**Aluminium-doped crystals that contain oxygen: calculated distance to the site's neighbours, maximum atomic spin moment and substitution energy**

I ran PBEsol calculations in the unnamed code for 6 aluminium-doped crystals that contain oxygen, and the table gives the distance to the site's neighbours, maximum atomic spin moment and substitution energy that came out of them.

| crystal | crystal structure | defect | mean distance to neighbours (Å) | max. spin moment of an atom (μB) | substitution energy (eV) |
|---|---|---|---|---|---|
| SiO2 | C222_1 | Al-doped, cell of 36 atoms | 1.74 | 0.125 | 2.6 |
| YScSi2O7 | C2 | Al-doped, cell of 33 atoms | 1.75 | 0.337 | 2.7 |
| Zn3CoO4 | Pm | Al-doped, cell of 32 atoms | 1.80 | 2.176 | -2.7 |
| MgCo3O4 | P2/m | Al-doped, cell of 32 atoms | 1.93 | 2.317 | -4.4 |
| PbO2 | Pa-3 | Al-doped, cell of 48 atoms | 1.95 | 0.457 | -3.3 |
| LaSc2RuO6 | R3 | Al-doped, cell of 40 atoms | 1.97 | 0.582 | -6.0 |

The largest maximum atomic spin moment in the table belongs to Al-doped MgCo3O4, at 2.317 μB, and the smallest to Al-doped SiO2, at 0.125 μB. On the whole, the substitution energy is lower where the maximum atomic spin moment is larger, though not in every case. Compare Al-doped YScSi2O7 with Al-doped SiO2. Although Al-doped YScSi2O7 has the larger maximum atomic spin moment, 0.337 μB against 0.125 μB, its substitution energy of 2.7 eV is higher than that of Al-doped SiO2, 2.6 eV.